For this table we took 12 crystals of two elements and ran PBEsol calculations in Quantum ESPRESSO 7.5 to get their formation energy and density of states near the Fermi level. The mean atomic mass was simply worked out from each formula and was not part of the calculated results.

| crystal | mean atomic mass (u) | formation energy (eV/atom) | DOS within 0.2 eV of the Fermi level (states/eV per atom) |
|---|---|---|---|
| W5Mo2 (C2/m) | 158.73 | 0.00 | 0.50 |
| MnFe (R-3m) | 55.39 | 0.03 | 1.59 |
| Mg2Pb (antifluorite) | 85.27 | -0.09 | 0.10 |
| Na4Au3 (Cmmm) | 97.55 | -0.17 | 0.26 |
| W3Mo5 (Cmm2) | 128.91 | 0.00 | 0.59 |
| MgCd3 (Cu3Au type) | 90.38 | -0.06 | 0.37 |
| Ba4Sr (I4/m) | 127.39 | 0.00 | 1.21 |
| SiSn3 (I-42d) | 96.05 | 0.11 | 0.50 |
| Sc2V (P-6m2) | 46.95 | 0.26 | 1.11 |
| Cu3Pt (P-6m2) | 96.43 | -0.04 | 0.35 |
| Al3Ni (P2_1/m) | 34.91 | -0.24 | 0.39 |
| CdAg (WC type) | 110.14 | -0.06 | 0.31 |

- On the whole, formation energy and density of states near the Fermi level moved together here. Where the formation energy was higher, the density of states near the Fermi level was mostly higher.
- One exception was SiSn3 against Ba4Sr. SiSn3 had the higher formation energy (0.11 eV/atom against 0.00 eV/atom), yet its density of states near the Fermi level was lower, 0.50 states/eV per atom against 1.21 states/eV per atom.
- MnFe stood out with the highest density of states near the Fermi level of the set, 1.59 states/eV per atom, and Mg2Pb with the lowest density of states near the Fermi level, 0.10 states/eV per atom.